For 13 crystals of space group P2/m that contain sulfur, the maximum zone-centre phonon frequency without LO shift and lattice parameter b were calculated with rVV10 in the unnamed plane-wave code and are given in the table.

| crystal | max. phonon at Γ, no LO shift (cm⁻¹) | b (Å) |
|---|---|---|
| SiSeS | 489 | 3.44 |
| TiPdS4 | 318 | 3.53 |
| HfPdS4 | 327 | 3.65 |
| NbPt3Se4S4 | 321 | 3.66 |
| ZrPdS4 | 321 | 3.67 |
| Hf3TaSe6S2 | 296 | 3.69 |
| PtSnS4 | 316 | 3.69 |
| HfSnS4 | 314 | 3.69 |
| ZrSnS4 | 310 | 3.71 |
| ZrPt3Se4S4 | 323 | 3.71 |
| SnSeS | 281 | 3.84 |
| As4Te4SeS | 209 | 4.02 |
| Sb4Te4SeS | 171 | 4.27 |

- Lattice parameter b ranges from 3.44 Å for SiSeS to 4.27 Å for Sb4Te4SeS.
- On the whole, as maximum zone-centre phonon frequency without LO shift rises, lattice parameter b falls, with some departures.
- ZrPt3Se4S4 goes against this: its maximum zone-centre phonon frequency without LO shift is higher than that of TiPdS4 (323 cm⁻¹ against 318 cm⁻¹), yet its lattice parameter b is larger (3.71 Å against 3.53 Å).